Fermi velocity, lattice parameter c and volume per atom of crystals of the CdI2 type

The table below lists the Fermi velocity, lattice parameter c and volume per atom of 11 crystals of the CdI2 type, all calculated with PBEsol in Quantum ESPRESSO.

| crystal | mean Fermi velocity (×10⁵ m/s) | c (Å) | volume per atom (Å³) |
|---|---|---|---|
| Ga2Pb | 13.093 | 6.4464 | 22.812 |
| Al2Pb | 12.082 | 7.3736 | 21.924 |
| Al2Tl | 12.090 | 7.5639 | 20.941 |
| Al2Cd | 12.210 | 7.3866 | 18.122 |
| Sc2C | 2.116 | 5.6233 | 17.541 |
| Al2Si | 13.274 | 6.6706 | 15.342 |
| Al2Ru | 5.194 | 6.2348 | 14.685 |
| Cu2Pt | 8.418 | 6.2684 | 12.764 |
| Ni2Pt | 2.865 | 6.1700 | 12.257 |
| W2N | 4.620 | 5.3079 | 12.027 |
| FeCo2 | 3.096 | 6.0778 | 10.680 |

Crystals with a larger lattice parameter c tend to have a higher Fermi velocity as well. Not every pair follows this pattern. Although Al2Tl has a larger lattice parameter c than Al2Si, 7.5639 Å versus 6.6706 Å, its Fermi velocity of 12.090 ×10⁵ m/s is lower than that of Al2Si, which is 13.274 ×10⁵ m/s.